Table of density of states near the Fermi level, mean nearest-neighbour distance and Fermi velocity: crystals that contain tantalum

The table lists density of states near the Fermi level, mean nearest-neighbour distance and Fermi velocity for 7 crystals that contain tantalum. All values were calculated with RPBE in GPAW.

```
crystal             DOS within 0.2 eV of the Fermi level (states/eV per atom)  mean nearest-neighbour distance (Å)  mean Fermi velocity (×10⁵ m/s)
TaRu (CsCl type)                                                          1.6                                 2.76                             3.3
TaGe (P6_3/mmc)                                                           0.9                                 2.58                             3.8
TaGe (zinc blende)                                                        0.8                                 2.56                             3.7
TaC (zinc blende)                                                         0.4                                 2.10                             6.8
TaNbC2 (P4/mmm)                                                           0.3                                 2.25                             8.4
TaC (rock salt)                                                           0.3                                 2.25                             9.4
TaAl3 (I4/mmm)                                                            0.2                                 2.75                             3.4
```

Fermi velocity and mean nearest-neighbour distance tend to move in opposite directions. A higher Fermi velocity usually comes with a smaller mean nearest-neighbour distance. The tendency does not always hold. For TaC (rock salt), the Fermi velocity is higher than for TaC (zinc blende) (9.4 ×10⁵ m/s against 6.8 ×10⁵ m/s), and still its mean nearest-neighbour distance is larger (2.25 Å against 2.10 Å).